### Density of states near the Fermi level and work function across a set of films that contain gallium

For 6 films that contain gallium, the table gives density of states near the Fermi level and work function as calculated with vdW-DF-cx in SIESTA. The crystal structures were relaxed beforehand with another method, PBEsol.

| crystal | crystal structure | film | DOS within 0.2 eV of the Fermi level (states/eV per atom) | work function (eV) |
|---|---|---|---|---|
| MnGaCo2(110) | Heusler | 4.0 Å | 1.2 | 4.51 |
| VGa2ReSi2(100) | – | 8 Å, Ga at the surface | 0.7 | 3.51 |
| La5Al3Ga2Ge5(110) | – | 8 Å, Ga at the surface | 0.5 | 3.33 |
| CaGa(100) | Cmcm | 5.9 Å | 0.4 | 2.15 |
| GaBSbN(11-20) | P3m1 | 5.2 Å | 0.1 | 4.54 |
| Ga2BiAs(11-20) | R3m | 6.4 Å | 0.1 | 4.40 |

GaBSbN(11-20) shows the largest work function here (4.54 eV), CaGa(100) the smallest (2.15 eV). Comparing the density of states near the Fermi level with the work function row by row gives no clear pattern.